### Table of transverse speed of sound and lattice parameter c for a set of crystals of space group P-4m2 that contain nickel

Calculations with SevenNet-l3i5 in SevenNet have now been completed for 11 crystals of space group P-4m2 that contain nickel, and the table presents the resulting transverse speed of sound and lattice parameter c.

| crystal | transverse speed of sound (km/s) | c (Å) |
|---|---|---|
| MnFeCo3Ni3 | 3.15 | 7.067 |
| MnCoNi3Pt3 | 2.47 | 7.428 |
| LiMg2In2Ni3 | 1.93 | 6.233 |
| MnFeNi3Pt3 | 2.25 | 7.256 |
| Li3Mg2In2Ni | 1.99 | 6.894 |
| MnCo4Ni3 | 3.19 | 7.086 |
| TiFeNi3Pd3 | 2.54 | 7.410 |
| FeCoNi3Pd3 | 2.41 | 7.136 |
| MnCoNi3Pd3 | 2.59 | 7.382 |
| VFeNi3Pd3 | 2.51 | 7.308 |
| Fe3Ni3Pt2 | 2.02 | 7.389 |

Of the crystals in the table, MnCo4Ni3 has the highest transverse speed of sound, at 3.19 km/s, and LiMg2In2Ni3 the lowest, at 1.93 km/s. A comparison of transverse speed of sound and lattice parameter c across the table reveals no clear trend. The 5 crystals that contain cobalt have a mean transverse speed of sound of 2.76 km/s, compared with 2.21 km/s for the others.